For 14 crystals that contain platinum, the mean nearest-neighbour distance and density were calculated in SevenNet with SevenNet-l3i5. The results are tabulated here. Mean atomic mass: from the formula, not computed.

```
crystal      structure  mean atomic mass (u)  mean nearest-neighbour distance (Å)  density (g/cm³)
MnNi6Pt         P4/mmm                  75.3                               2.4914           10.890
CoPtSiGe            Pm                  88.7                               2.3443           10.385
Fe3Pt             R-3m                  90.7                               2.5389           11.360
Ga4AgPt         P4/mmm                  97.0                               2.6412            8.183
NiPdPt2Ge4        P2_1                 105.7                               2.4699           10.945
Ga2PtRh         P4/mmm                 109.4                               2.6781           12.242
Pd2Pt4Ge3         Amm2                 134.6                               2.5313           14.137
PtRu           WC type                 148.1                               2.7133           16.554
MnPt3       Cu3Au type                 160.0                               2.7818           17.459
PdPt2        CdI2 type                 165.5                               2.8046           17.600
CdPtPb           P-42m                 171.6                               2.8828           11.528
Pt3W            I4/mmm                 192.3                               2.7795           20.484
Au2Pt           I4/mmm                 196.3                               2.8683           18.863
PtBi2             P31m                 204.3                               2.8238           12.549
```

Ga4AgPt sits at the bottom in density with 8.183 g/cm³. Pt3W sits at the top with 20.484 g/cm³. Where the mean atomic mass is higher, the density is usually higher too. PtBi2 has a higher mean atomic mass than PdPt2 (204.3 u against 165.5 u). Its density is nevertheless lower: 12.549 g/cm³ against 17.600 g/cm³. Volume per atom 27.040 Å³ for PtBi2, 15.617 Å³ for PdPt2. This difference accounts for the lower density of PtBi2, whose atoms are heavier.